For this entry we calculated the mean nearest-neighbour distance, formation energy and density of 12 crystals that contain silicon, using AM05 as implemented in VASP. Unlike the other columns, the mean atomic mass is simply worked out from the formula.

```
crystal,mean atomic mass (u),mean nearest-neighbour distance (Å),formation energy (eV/atom),density (g/cm³)
SiC (R3m),20,1.884,-0.26,3.22
SiGe (Cm),50,2.384,0.02,3.89
W2Mo4Si3 (C2),93,2.400,0.38,8.95
SiGe3 (P-3m1),61,2.407,0.02,4.64
Pd4Si3Ge (Cmc2_1),73,2.439,-0.61,8.18
SiGe7 (Pmm2),67,2.440,0.01,4.89
CrSi (CsCl type),40,2.458,-0.18,5.82
WMoSi4 (P2),65,2.548,-0.54,8.25
SiGe (I-4m2),50,2.558,0.22,5.05
V2Mo2Si5Ge3 (Amm2),54,2.575,-0.46,6.71
HfSi2 (Fddd),78,2.615,-0.66,8.31
Nb2Mo2Si5Ge3 (Amm2),61,2.647,-0.49,7.11
```

On the whole, the mean atomic mass goes up as the density goes up. Expect some exceptions. Take CrSi (density 5.82 g/cm³, mean atomic mass 40 u) and SiGe3 (density 4.64 g/cm³, mean atomic mass 61 u). The first has the higher density, but its mean atomic mass is lower, which goes against the trend. Although the atoms of SiGe3 are heavier, it is the less dense of the two because they take up more room, with a volume per atom of 22.00 Å³ against 11.43 Å³ for CrSi. Density is the mean atomic mass divided by the volume per atom, so this fully accounts for it. The highest density belongs to W2Mo4Si3, with 8.95 g/cm³, and the lowest density to SiC, with 3.22 g/cm³. The mean density is 7.75 g/cm³ among the 4 crystals that contain molybdenum and 5.50 g/cm³ among the rest.